This table holds elastic constant C12, elastic constant C44 and Debye temperature of 9 crystals that contain sulfur. Each value is a MACE-MPA-0 result from MACE.

| crystal | structure | C12 (GPa) | C44 (GPa) | elastic Debye temperature (K) |
|---|---|---|---|---|
| BaNa2S2 | P-3m1 | 22.2 | 24.86 | 300.68 |
| NaLiS2 | P3m1 | 24.2 | 6.93 | 287.11 |
| SrMgS2 | P4/mmm | 32.4 | 30.91 | 392.22 |
| Pb3Te2S | I4/mmm | 36.3 | 12.23 | 166.17 |
| Li2MnSnS4 | I-42m | 39.8 | 21.96 | 286.21 |
| AlGaAg2S4 | I-4 | 54.0 | 27.28 | 253.24 |
| FeNi4CuS8 | F-43m | 74.7 | 44.99 | 425.64 |
| MgHgSi2S6 | R3 | 75.4 | 15.73 | 335.72 |
| FeCo2S4 | spinel | 98.8 | 55.49 | 491.50 |

Crystals with a higher Debye temperature mostly have a higher elastic constant C44 as well. The tendency does not always hold. For MgHgSi2S6, the Debye temperature is higher than for AlGaAg2S4 (335.72 K against 253.24 K), and still its elastic constant C44 is lower (15.73 GPa against 27.28 GPa). FeCo2S4 has the highest elastic constant C44 in the table, 55.49 GPa. NaLiS2 has the lowest, 6.93 GPa.